Results for crystals of space group I-42m: band gap and lattice parameter a

I have now computed band gap and lattice parameter a for 6 crystals of space group I-42m with PBE, running ABINIT, and the results are collected in the following table. Unlike the other columns, the mean atomic mass needs no calculation beyond the formula.

\begin{tabular}{lrrr}
\hline
crystal & mean atomic mass (u) & band gap (eV) & a (Å) \\
\hline
Zr2HfTiSe8 & 87 & 0.277 & 6.529 \\
In2TlSbS4 & 86 & 0.707 & 7.796 \\
Zr2HfTiS8 & 55 & 0.725 & 6.196 \\
Zr2HfTiO8 & 45 & 3.453 & 5.064 \\
CaTi2PbO6 & 44 & 1.960 & 5.496 \\
SrTiAl2O6 & 29 & 1.401 & 5.258 \\
\hline
\end{tabular}

- In2TlSbS4 comes out with the largest lattice parameter a in the table, 7.796 Å, while the smallest lattice parameter a, 5.064 Å, belongs to Zr2HfTiO8.
- On the whole, a smaller lattice parameter a is mostly found in the crystals whose band gap is larger.
- The trend does not hold for In2TlSbS4 and Zr2HfTiSe8. Although the band gap of In2TlSbS4 is larger (0.707 eV compared with 0.277 eV), its lattice parameter a of 7.796 Å is larger than the 6.529 Å of Zr2HfTiSe8.
- For the 3 entries that contain oxygen, I get a mean lattice parameter a of 5.273 Å. The other crystals give a mean of 6.840 Å.